A table of elastic constant C13 and density for crystals that contain platinum

Here we have 12 crystals that contain platinum, and for each one the table lists the elastic constant C13 and density, all calculated with PET-MAD-S 1.6 in UPET.

| crystal | structure | C13 (GPa) | density (g/cm³) |
|---|---|---|---|
| PdPt4 | R-3m | 171.73 | 19.24 |
| NbPtMo2 | P4/mmm | 157.25 | 12.42 |
| SrCaPt10 | P6/mmm | 122.53 | 15.64 |
| Pt4Si3Ge3 | P-6m2 | 103.38 | 10.65 |
| Cd3Pt2Sn | R3m | 82.26 | 10.76 |
| HgPtAs2 | R3m | 66.40 | 9.26 |
| Ti3PtS8 | R-3m | 23.24 | 4.18 |
| Hf3PtS8 | R-3m | 21.48 | 6.13 |
| Zr3PtS8 | R-3m | 18.49 | 4.39 |
| Sr2HgPt | R3m | 14.04 | 6.50 |
| Sr2LiPt | R3m | 10.74 | 4.76 |
| K2PtSi2 | P-3m1 | 2.08 | 2.90 |

Of all the crystals here, PdPt4 gives the highest elastic constant C13, 171.73 GPa, and K2PtSi2 the lowest elastic constant C13, 2.08 GPa. Most of the time, the crystal with the higher elastic constant C13 is also the one with the higher density. One exception is Ti3PtS8 against Sr2HgPt: Ti3PtS8 has the higher elastic constant C13 (23.24 GPa against 14.04 GPa), yet its density is lower, 4.18 g/cm³ against 6.50 g/cm³. There is no simple group trend here. Moving one element down its column of the periodic table, the elastic constant C13 changes direction along the way: Ti3PtS8 23.24 GPa, Zr3PtS8 18.49 GPa, Hf3PtS8 21.48 GPa.